Crystals that contain barium: calculated formation energy, elastic constant C12 and elastic constant C11

Gathered in the table are 6 crystals that contain barium, together with their formation energy, elastic constant C12 and elastic constant C11 as calculated with VASP using PBE.

\begin{tabular}{lrrr}
\hline
crystal & formation energy (eV/atom) & C12 (GPa) & C11 (GPa) \\
\hline
BaCd3Te4 (Pm-3m) & -0.484 & 21 & 62 \\
BaHg (CsCl type) & -0.532 & 16 & 37 \\
BaTiAl2O6 (R-3) & -3.002 & 77 & 261 \\
Ba2ZrNbO6 (Fm-3m) & -3.088 & 87 & 303 \\
BaSrTi2O6 (Fm-3m) & -3.136 & 101 & 295 \\
BaMg4Si3 (P4/mmm) & -0.281 & 24 & 106 \\
\hline
\end{tabular}

BaSrTi2O6 has the lowest formation energy in the table, -3.136 eV/atom, whereas that of BaMg4Si3, -0.281 eV/atom, is the highest. Taken together, the entries show the formation energy falling as the elastic constant C12 grows in most cases, so that a higher elastic constant C12 mostly goes with a lower formation energy. One pair that goes against it is BaMg4Si3 and BaHg. Although BaMg4Si3 has the higher elastic constant C12, 24 GPa compared with 16 GPa, its formation energy of -0.281 eV/atom is higher than the -0.532 eV/atom of BaHg. For the 3 crystals that contain oxygen, the mean formation energy comes to -3.075 eV/atom, and for the remaining crystals to -0.432 eV/atom.